For 13 crystals that contain gallium we now have formation energy, volume per atom, minimum optical phonon frequency and maximum zone-centre phonon frequency without LO shift, calculated at the PET-OMAD-S level in UPET. They are all in the table.

| crystal | structure | formation energy (eV/atom) | volume per atom (Å³) | min. optical phonon at Γ (cm⁻¹) | max. phonon at Γ, no LO shift (cm⁻¹) |
|---|---|---|---|---|---|
| AlGaBi2 | P3m1 | 0.09 | 31.84 | 27 | 272 |
| AlGa2Sb3 | P3m1 | -0.12 | 28.70 | 41 | 316 |
| Ga6Sb5As | Cm | -0.14 | 27.48 | 40 | 234 |
| GaTlSe2 | I4/mcm | -0.53 | 25.31 | 17 | 264 |
| ScGaAsP | R3m | -0.57 | 24.10 | 45 | 336 |
| LiGaSnS4 | I-4 | -0.74 | 22.68 | 94 | 370 |
| Ga3B2P5 | R3m | -0.19 | 16.46 | 63 | 713 |
| GaInN2 | R3m | -0.24 | 13.43 | 101 | 642 |
| Al3GaIn4N8 | P3m1 | -0.54 | 13.05 | 43 | 776 |
| ScAl2Ga4SbN8 | I-4m2 | -0.66 | 12.29 | -51 | 661 |
| Al2GaInN4 | P-42m | -0.85 | 11.85 | 141 | 668 |
| Sc3GaInN5 | I4mm | -1.20 | 11.18 | -48 | 700 |
| YSc2Ga3N6 | P3m1 | -1.03 | 10.78 | -93 | 659 |

AlGaBi2 comes out with the highest formation energy, 0.09 eV/atom. The lowest formation energy belongs to Sc3GaInN5, at -1.20 eV/atom. On the whole, crystals with a larger volume per atom also have a higher formation energy, though not every pair follows this. ScGaAsP and GaInN2 don't fit this. The volume per atom of ScGaAsP is larger (24.10 Å³ vs. 13.43 Å³), but its formation energy of -0.57 eV/atom is lower than the -0.24 eV/atom of GaInN2. Same story for LiGaSnS4 versus Al3GaIn4N8. The volume per atom of LiGaSnS4 is larger, 22.68 Å³ compared with 13.05 Å³, but its formation energy is lower, at -0.74 eV/atom against -0.54 eV/atom for Al3GaIn4N8. If we group the 4 crystals that contain scandium on their own, their formation energy averages -0.86 eV/atom. The others average -0.36 eV/atom. If a frequency in this table is negative, read it as imaginary. An imaginary frequency means the structure, in this form, is not stable. Keep in mind that these calculations say nothing about whether every crystal here can actually be made. Some exist only on paper.